The table lists 7 crystals that contain iridium with their bulk modulus and transverse speed of sound, calculated with PET-OMat-S in UPET. Values of mean atomic mass follow directly from the chemical formula.

| crystal | bulk modulus (GPa) | transverse speed of sound (km/s) | mean atomic mass (u) |
|---|---|---|---|
| KIrS2 (P-3m1) | 69 | 2.598 | 73.9 |
| LiAl2Ir (Heusler) | 135 | 2.819 | 63.3 |
| CoNiIrRuSi8 (P2/m) | 160 | 2.482 | 53.0 |
| Pd5IrSi2Ge (Amm2) | 168 | 2.107 | 94.8 |
| Al2CoIr (Heusler) | 200 | 2.994 | 76.3 |
| MgIr3N (Pm-3m) | 231 | 2.311 | 123.0 |
| PdIr3 (Cu3Au type) | 286 | 2.552 | 170.8 |

The bulk modulus of PdIr3, 286 GPa, is the highest bulk modulus in the table. At the other end stands KIrS2 with 69 GPa. The mean atomic mass and the bulk modulus tend to increase together. Against the tendency, the bulk modulus of KIrS2 is lower than that of CoNiIrRuSi8 (69 GPa against 160 GPa), although KIrS2 has the higher mean atomic mass (73.9 u against 53.0 u).